## Computed values for crystals that contain carbon: densities of states near the Fermi level

The densities of states near the Fermi level of 15 crystals that contain carbon are shown below. They were computed with VASP at the r2SCAN+rVV10 level. The calculations used structures relaxed beforehand with r2SCAN. The column for mean atomic mass is taken from the formula of each crystal. It is not a calculated result.

```json
[
  {"crystal": "Hf2Nb3C5", "structure": "R-3m", "DOS within 0.2 eV of the Fermi level (states/eV per atom)": 0.283, "mean atomic mass (u)": 69.58},
  {"crystal": "VSiC2", "structure": "P6_3mc", "DOS within 0.2 eV of the Fermi level (states/eV per atom)": 0.464, "mean atomic mass (u)": 25.76},
  {"crystal": "TiNb3CN3", "structure": "R3m", "DOS within 0.2 eV of the Fermi level (states/eV per atom)": 0.338, "mean atomic mass (u)": 47.58},
  {"crystal": "Zr2Si3Sn2C3", "structure": "P3m1", "DOS within 0.2 eV of the Fermi level (states/eV per atom)": 0.498, "mean atomic mass (u)": 54.02},
  {"crystal": "Nb2AlC", "structure": "P6_3/mmc", "DOS within 0.2 eV of the Fermi level (states/eV per atom)": 0.369, "mean atomic mass (u)": 56.20},
  {"crystal": "Na4SrSeC", "structure": "P-6m2", "DOS within 0.2 eV of the Fermi level (states/eV per atom)": 0.190, "mean atomic mass (u)": 38.65},
  {"crystal": "Hf3Cr3C4", "structure": "P3m1", "DOS within 0.2 eV of the Fermi level (states/eV per atom)": 0.197, "mean atomic mass (u)": 73.95},
  {"crystal": "HfTi2CN2", "structure": "Immm", "DOS within 0.2 eV of the Fermi level (states/eV per atom)": 0.320, "mean atomic mass (u)": 52.37},
  {"crystal": "Si7C", "structure": "P3m1", "DOS within 0.2 eV of the Fermi level (states/eV per atom)": 0.066, "mean atomic mass (u)": 26.08},
  {"crystal": "ZrCr2CN2", "structure": "I4mm", "DOS within 0.2 eV of the Fermi level (states/eV per atom)": 0.388, "mean atomic mass (u)": 39.21},
  {"crystal": "Ti4Nb2CN", "structure": "P-3m1", "DOS within 0.2 eV of the Fermi level (states/eV per atom)": 0.928, "mean atomic mass (u)": 50.41},
  {"crystal": "Zr5C2N3", "structure": "C2/m", "DOS within 0.2 eV of the Fermi level (states/eV per atom)": 0.266, "mean atomic mass (u)": 52.22},
  {"crystal": "GePb2C", "structure": "R3m", "DOS within 0.2 eV of the Fermi level (states/eV per atom)": 0.223, "mean atomic mass (u)": 124.76},
  {"crystal": "Zr3Hf3C4", "structure": "P3m1", "DOS within 0.2 eV of the Fermi level (states/eV per atom)": 0.215, "mean atomic mass (u)": 85.72},
  {"crystal": "TiC", "structure": "rock salt", "DOS within 0.2 eV of the Fermi level (states/eV per atom)": 0.128, "mean atomic mass (u)": 29.94}
]
```

The density of states near the Fermi level does not follow the mean atomic mass in any clear way here. The mean density of states near the Fermi level is 0.480 states/eV per atom for the 4 crystals that contain niobium. It is 0.269 states/eV per atom for the rest.